For 12 point defects in crystals that contain tantalum, the maximum atomic spin moment and maximum gap near the Fermi level were calculated with PBEsol. The program used was Quantum ESPRESSO. The table below shows the results. The crystal structures were relaxed beforehand with a different method, PBE.

```
crystal,crystal structure,defect,max. spin moment of an atom (μB),max. gap near the Fermi level (eV)
TaGaC2,R3m,"Ga-on-Ta antisite, cell of 28 atoms",0.001,0.924
LiTaO3,R-3,"Li interstitial, cell of 41 atoms",0.092,4.033
ScTaSi2O8,I-4m2,25% Al,0.129,3.345
Li2TaNbO6,R3,"F interstitial, cell of 41 atoms",0.158,3.207
ScTa2AlO8,Imm2,"P-doped, cell of 36 atoms",0.300,0.768
Na2TaNbO6,R-3,"Na-on-Nb antisite, cell of 40 atoms",0.378,1.964
Ta2O5,Cmmm,"Mo-doped, cell of 28 atoms",0.382,1.483
YTaO4,P2/c,"Y-on-Ta antisite, cell of 24 atoms",0.459,3.672
Ba2TaAlO6,P4/mmm,"Ta vacancy, cell of 39 atoms",0.467,2.731
Sr4TaAlO8,C2/m,12.5% N,0.560,2.303
Y2TaNbO8,P2,"Nb-on-Y antisite (site 2 of 2), cell of 24 atoms",0.697,3.208
TaNbO5,Pmm2,"O interstitial, cell of 29 atoms",1.367,0.940
```

Knowing the maximum atomic spin moment of a crystal in this table does not tell us much about its maximum gap near the Fermi level. If we take the 4 crystals that contain niobium, their average maximum atomic spin moment is 0.650 μB. The remaining crystals average 0.299 μB.